The band gaps of 15 crystals that contain gallium were calculated with HSEsol in the unnamed code, and the results are collected in the following table. We start from structures that had already been relaxed with r2SCAN. The mean atomic mass is fixed by the formula, so it is not among the calculated results.

```
crystal       structure  mean atomic mass (u)  band gap (eV)
Ti2GaC         P6_3/mmc                 44.37           0.00
GaIn2Bi3          I-4m2                154.38           0.00
GaIn2Sb3          I-4m2                110.77           0.19
Ga2Ru              Fddd                 80.17           0.59
Ga2SbAs            Pmm2                 84.03           0.64
Ga2In4As3P3        P3m1                 76.37           0.68
YScGa6N8           C2/m                 41.52           0.93
GaIn2N3           I-4m2                 56.90           0.97
YSc8Ga2InN12       C2/m                 36.29           1.43
Sc4GaInN6          Cmmm                 37.37           1.44
Ba2GaOsO6         Fm-3m                 63.06           1.89
AlGaO3           I4/mcm                 28.94           1.90
Y2Sc2Ga2InN7       Imm2                 44.29           2.10
Li2GaInO4          C2/m                 32.80           4.45
YGaO3              R-3c                 41.33           5.83
```

Averaging the band gap over the 4 crystals that contain oxygen gives 3.52 eV, compared with 0.82 eV for the rest. The band gap and the mean atomic mass tend to move in opposite directions: where the band gap is larger, the mean atomic mass is usually lower. One exception is Ba2GaOsO6 compared with YScGa6N8. Its band gap of 1.89 eV exceeds the 0.93 eV of YScGa6N8, while its mean atomic mass of 63.06 u is higher than the 41.52 u of YScGa6N8.